Listed here are 7 crystals that contain iron together with their maximum atomic spin moment and degree of spin polarisation near the Fermi level. The calculations used optB88-vdW as implemented in VASP 6.6.1. The calculations start from structures already relaxed with PBEsol.

```
crystal             max. spin moment of an atom (μB)  degree of spin polarisation (%)
MnFe3Co2 (P4/mmm)                                2.7                              6.5
Ca2FeMoSi2 (P-4m2)                               2.1                             24.4
MnFe2CoNi4 (Pmmm)                                3.1                             38.7
Fe2N (P-31m)                                     1.4                             51.1
Fe2CoNi4Pd (Pmmm)                                2.8                             52.6
Fe2Ni2PdPt3 (Pmmm)                               3.0                             56.8
FeCo2Pd (P2_1/m)                                 2.6                             70.6
```

Maximum atomic spin moment does not follow degree of spin polarisation near the Fermi level in any clear way here. The 3 crystals that contain palladium have a mean degree of spin polarisation near the Fermi level of 60.0 %, the others one of 30.2 %.